Results for crystals that contain thallium: band gaps

The table below gives the band gaps of 12 crystals that contain thallium, as calculated with HSE06 in the unnamed code. The crystal structures had been relaxed with r2SCAN before these calculations were made. No calculation was needed for the mean atomic mass, since it follows from the formula.

| crystal | structure | mean atomic mass (u) | band gap (eV) |
|---|---|---|---|
| Tl2GeTe | I-42d | 152 | 0.000 |
| TlAgTe | Pnma | 147 | 1.112 |
| TlAgTe | P4/nmm | 147 | 0.958 |
| TlAgTe | P-6m2 | 147 | 0.150 |
| TlAgTe | Cmcm | 147 | 0.818 |
| InTlTe2 | I4/mcm | 144 | 1.146 |
| LiTl2SbI6 | Fm-3m | 130 | 2.271 |
| InTlSe2 | I4/mcm | 119 | 1.210 |
| Ga2TlCuTe4 | I-42m | 115 | 0.000 |
| InTlS2 | I4/mcm | 96 | 1.490 |
| ScTlS2 | P6_3/mmc | 78 | 1.441 |
| ZnTlF3 | cubic perovskite | 65 | 5.065 |

A tendency can be seen for the mean atomic mass to be lower where the band gap is larger. This does not hold for TlAgTe (Pnma) and Ga2TlCuTe4. The band gap of TlAgTe (Pnma) is larger (1.112 eV against 0.000 eV), but its mean atomic mass is higher, at 147 u against 115 u. When one element is exchanged for heavier members of the same group, as in InTlS2 1.490 eV, InTlSe2 1.210 eV, InTlTe2 1.146 eV, the band gap falls at each step.